# Table of computed net spin moment per atom and volume per atom for crystals of space group P6/mmm

For 11 crystals of space group P6/mmm, the net spin moment per atom and volume per atom given here were obtained from calculations with PBE, performed in VASP 6.6.1. Of the quantities listed, the mean atomic mass alone is taken from the formula and not from the calculations.

```
crystal,net moment per atom (μB),mean atomic mass (u),volume per atom (Å³)
CaVCo3B,0.00,46.44,12.69
Sc3Co13B2,0.79,51.26,12.09
HfNi6Si6,0.00,53.78,12.31
Y3Mn13C2,0.63,55.83,13.45
Y3Co13B2,0.79,58.58,12.81
MgFe6Ge6,0.00,61.17,13.61
Fe3AuC2,0.22,64.75,10.29
YMn6Si2Ge2Sn2,0.91,65.95,15.23
La3Co13B2,0.72,66.92,13.48
HfMn6Ge6,0.93,72.61,14.14
LuMn6Pb6,1.45,134.45,20.70
```

The 4 crystals that contain manganese have a mean net spin moment per atom of 0.98 μB, while the remaining crystals have a mean of 0.36 μB. Crystals with a larger net spin moment per atom generally have a higher mean atomic mass as well, although the relation is not strict. One deviation concerns Sc3Co13B2 and MgFe6Ge6. The net spin moment per atom is larger for Sc3Co13B2, at 0.79 μB against 0.00 μB, but the mean atomic mass of Sc3Co13B2, 51.26 u, is lower than that of MgFe6Ge6, 61.17 u.